**Crystals of space group Imm2 that contain nitrogen: lattice parameter a, formation energy and lattice parameter b**

Below are 6 crystals of space group Imm2 that contain nitrogen. For each one the lattice parameter a, formation energy and lattice parameter b were calculated with vdW-DF-C09, using SIESTA.

<table>
<tr><th>crystal</th><th>a (Å)</th><th>formation energy (eV/atom)</th><th>b (Å)</th></tr>
<tr><td>HfTiWN3</td><td>3.0530</td><td>−1.64</td><td>4.354</td></tr>
<tr><td>HfTiMoN3</td><td>3.0534</td><td>−1.74</td><td>4.356</td></tr>
<tr><td>HfNbMoN3</td><td>3.0920</td><td>−1.45</td><td>4.366</td></tr>
<tr><td>HfTiNbN3</td><td>3.0937</td><td>−2.01</td><td>4.375</td></tr>
<tr><td>ZrHfTiN3</td><td>3.1428</td><td>−2.24</td><td>4.456</td></tr>
<tr><td>ZrHfNbN3</td><td>3.1756</td><td>−2.00</td><td>4.479</td></tr>
</table>

The order by lattice parameter b and the order by lattice parameter a are the same. This holds for every crystal in the table.